Table of gap between filled and empty levels and maximum atomic spin moment for point defects in crystals that contain lanthanum

This table contains calculated values of the gap between filled and empty levels and maximum atomic spin moment for 13 point defects in crystals that contain lanthanum. The calculations were made with r2SCAN+D3(BJ)-ATM in the unnamed plane-wave code.

\begin{tabular}{lrrrr}
\hline
crystal & crystal structure & defect & gap between filled and empty levels (eV) & max. spin moment of an atom (μB) \\
\hline
La2MgGeO6 & R-3 & Al-doped, cell of 40 atoms & 0.000 & 0.06 \\
LaCO & C2/m & P-doped, cell of 24 atoms & 0.395 & 0.21 \\
LaGaO3 & R-3c & Hg-doped, cell of 30 atoms & 0.000 & 0.23 \\
LaY3O6 & P3m1 & Ca-doped, cell of 40 atoms & 0.081 & 0.26 \\
LaYTa2O8 & C2 & Ta vacancy (site 1 of 2), cell of 23 atoms & 0.933 & 0.30 \\
LaBiTe2O & P4/nmm & As-doped, cell of 30 atoms & 0.045 & 0.37 \\
LaVO4 & P2\_1/c & Ti-doped, cell of 24 atoms & 0.900 & 0.62 \\
Ba2LaSbO6 & R-3 & N-doped, cell of 40 atoms & 1.315 & 0.64 \\
LaTaO4 & Cmc2\_1 & Sn-doped, cell of 24 atoms & 0.830 & 0.66 \\
LaClO & P4/nmm & S-doped, cell of 48 atoms & 0.875 & 0.67 \\
Ba2LaTaO6 & R-3 & N-doped, cell of 30 atoms & 1.055 & 0.69 \\
LaAlO3 & R-3c & Ag-doped, cell of 40 atoms & 1.078 & 0.84 \\
Ba2LaRuO6 & P-1 & Se-doped, cell of 40 atoms & 0.912 & 1.81 \\
\hline
\end{tabular}

A tendency is seen for the gap between filled and empty levels to be larger in crystals whose maximum atomic spin moment is larger. An exception is Sn-doped LaTaO4: its maximum atomic spin moment is larger than that of the Ta vacancy in LaYTa2O8 (0.66 μB against 0.30 μB), yet its gap between filled and empty levels is smaller (0.830 eV against 0.933 eV). For the 3 crystals that contain barium, the maximum atomic spin moment averages 1.05 μB. The remaining crystals average 0.42 μB. The largest maximum atomic spin moment in the table is found for Se-doped Ba2LaRuO6 (1.81 μB), the smallest for Al-doped La2MgGeO6 (0.06 μB).